For 7 crystals of four elements, the table gives the formation energy and volume per atom as calculated with r2SCAN+rVV10 in VASP. Unlike the other columns, the mean atomic mass is fixed by the formula alone.

| crystal | mean atomic mass (u) | formation energy (eV/atom) | volume per atom (Å³) |
|---|---|---|---|
| ScGe2BiSe5 (R3m) | 88 | -0.710 | 25.424 |
| GeSnPb2F8 (P4mm) | 63 | -2.484 | 14.979 |
| ZnCd2Sn3O6 (P4mm) | 62 | -1.155 | 16.561 |
| Mo3Ge2Sn3C4 (P3m1) | 70 | 0.548 | 16.484 |
| Sc6Sn3Te11Se (Cm) | 100 | -1.080 | 30.508 |
| Ge2BiSbS5 (R3m) | 71 | -0.283 | 23.331 |
| VMoP2Cl2 (P-6m2) | 47 | -0.215 | 17.181 |

- The volume per atom ranges from 14.979 Å³ for GeSnPb2F8 to 30.508 Å³ for Sc6Sn3Te11Se.
- Crystals with a higher mean atomic mass tend to have a larger volume per atom as well.
- An exception is GeSnPb2F8: its mean atomic mass is higher than that of VMoP2Cl2 (63 u against 47 u), yet its volume per atom is smaller (14.979 Å³ against 17.181 Å³).
- Mo3Ge2Sn3C4 and Ge2BiSbS5 have nearly the same mean atomic mass, 70 u and 71 u, but clearly different values of volume per atom, 16.484 Å³ and 23.331 Å³.